# Computed Fermi velocity and net spin moment per atom, crystals that contain palladium

For 14 crystals that contain palladium, the table shows Fermi velocity and net spin moment per atom. These are results of PBEsol calculations run in SIESTA. The structures used here were relaxed in advance at the PBE level. Mean atomic mass is taken from the formula rather than calculated.

| crystal | structure | mean Fermi velocity (×10⁵ m/s) | net moment per atom (μB) | mean atomic mass (u) |
|---|---|---|---|---|
| FeCo2Pd | P4mm | 3.269 | 1.64 | 70 |
| FeCoPd2 | P4/mmm | 2.810 | 1.40 | 82 |
| Co3Pd | R-3m | 2.844 | 1.36 | 71 |
| Co2Pd | CdI2 type | 3.651 | 1.27 | 75 |
| Co2PdPt | Pmmm | 2.746 | 1.14 | 105 |
| CoPd | WC type | 3.192 | 1.13 | 83 |
| CoNiPd | P3m1 | 2.906 | 0.94 | 75 |
| CoNiPd2 | Cmmm | 2.404 | 0.85 | 83 |
| CoNi2Pd | R3m | 2.720 | 0.85 | 71 |
| FePdRh2 | P4mm | 2.653 | 0.78 | 92 |
| Ni3Pd | Fm-3m | 2.126 | 0.54 | 71 |
| NiPd | R-3m | 2.756 | 0.53 | 83 |
| Ni2PdPt | R-3m | 2.797 | 0.51 | 105 |
| NiPd | P4/nmm | 2.468 | 0.48 | 83 |

- On the whole, the net spin moment per atom is larger where the Fermi velocity is higher.
- Ni2PdPt goes against this. Its Fermi velocity is higher than that of CoNiPd2 (2.797 ×10⁵ m/s against 2.404 ×10⁵ m/s), yet its net spin moment per atom is smaller (0.51 μB against 0.85 μB).
- Among the crystals, the 7 that contain nickel average 2.597 ×10⁵ m/s in Fermi velocity. The others average 3.024 ×10⁵ m/s.
- For FeCoPd2 and Ni2PdPt the Fermi velocity is nearly equal, 2.810 ×10⁵ m/s against 2.797 ×10⁵ m/s, whilst the net spin moment per atom is 1.40 μB against 0.51 μB.
- The lowest Fermi velocity is that of Ni3Pd, 2.126 ×10⁵ m/s. The highest is that of Co2Pd, 3.651 ×10⁵ m/s.